Below are minimum direct gaps of 11 crystals of space group Cmmm. None of the values is measured. They were computed in VASP with G0W0@PBE. All crystal structures come from an earlier relaxation with LDA. The mean atomic mass column needs no calculation. The formula alone fixes it.

```
crystal,mean atomic mass (u),minimum direct gap (eV)
BaZr2PbO6,62.3,4.189
NbAlO4,30.6,3.027
TiSiO4,23.3,2.925
Ta2O5,63.1,4.097
Sc3InN4,38.2,1.671
Sc3AlN4,27.2,0.984
HfSnO4,60.2,4.179
HfGeO4,52.5,3.524
ZrSnO4,45.7,3.895
Sc3GaN4,32.6,1.306
ZrTi3O8,30.2,3.583
```

BaZr2PbO6 has the largest minimum direct gap in the table: 4.189 eV. Sc3AlN4 has the smallest: 0.984 eV. The trend is positive. A larger minimum direct gap usually comes with a higher mean atomic mass. ZrTi3O8 goes against this trend. Its minimum direct gap is larger than that of Sc3InN4, 3.583 eV against 1.671 eV. Yet its mean atomic mass is lower, 30.2 u against 38.2 u. A mean minimum direct gap of 3.677 eV holds for the 8 crystals that contain oxygen. The remaining ones average 1.320 eV.